## Results for crystals that contain nickel: net spin moments per atom

The net spin moments per atom in the following table are calculated values. They were obtained with r2SCAN in VASP 6.6.1 for 8 crystals that contain nickel. Note the two steps: the structures were relaxed with PBE+U, and the properties were calculated afterwards with a different method. Unlike the other columns, the mean atomic mass comes straight from the formula and not from the calculations.

\begin{tabular}{lrrr}
\hline
crystal & structure & net moment per atom (μB) & mean atomic mass (u) \\
\hline
NiWO3F2 & Cmcm & 0.000 & 46.9 \\
Mg2Ta2Ni2O9 & P-3c1 & 0.000 & 44.8 \\
NaNi2AgO3 & P2\_12\_12\_1 & 0.000 & 42.3 \\
Ni6SbAsO12 & F-43m & 0.500 & 37.0 \\
CdNi2F8 & I422 & 0.182 & 34.7 \\
Mg2Ni9O13 & C2/m & 0.583 & 32.7 \\
K3CrNiO4 & Cmcm & 0.333 & 32.4 \\
NiBi2O4 & P4\_2/mbc & 0.000 & 77.2 \\
\hline
\end{tabular}

Crystals with a larger net spin moment per atom tend to have a lower mean atomic mass. Ni6SbAsO12 and CdNi2F8 go against this tendency. The net spin moment per atom is 0.500 μB for Ni6SbAsO12 and 0.182 μB for CdNi2F8, so it is larger for Ni6SbAsO12, but the mean atomic mass of Ni6SbAsO12 is higher: 37.0 u compared with 34.7 u.

Calculations of this kind do not tell us whether all of these crystals can be made. Some of them exist only on paper.